# Values of band gaps for crystals that contain silicon

Values of band gaps are given for 12 crystals that contain silicon. They were obtained from evGW0@PBEsol calculations run in VASP. The atomic positions and cell shapes come from an earlier relaxation with r2SCAN. Mean atomic mass: computed from the formula, independent of the calculations.

```
crystal       structure  band gap (eV)  mean atomic mass (u)
ZnGa2SiN4         I-42m            4.2                  36.1
Ga2SiSe           I-42d            1.7                  61.6
Ga4SiGeSe2          I-4            1.5                  67.2
SiGe              P-6m2            0.9                  50.4
Si2GeSnO8            Pm            5.0                  31.3
HfSi2GeO8            Pm            4.4                  36.3
AgSiBO4             I-4            5.3                  30.1
TiSi2GeO8            Pm            4.1                  25.4
SiGe        zinc blende            1.1                  50.4
ZrSi2GeO8            Pm            3.9                  29.0
Si2GeSn3N8           Cm            2.1                  42.6
SiGe               Pmma            0.9                  50.4
```

Crystals with a higher mean atomic mass tend to have a smaller band gap. The trend does not hold for Si2GeSnO8 relative to TiSi2GeO8: mean atomic mass 31.3 u against 25.4 u, band gap 5.0 eV against 4.1 eV. The crystal with the higher mean atomic mass thus has the larger band gap.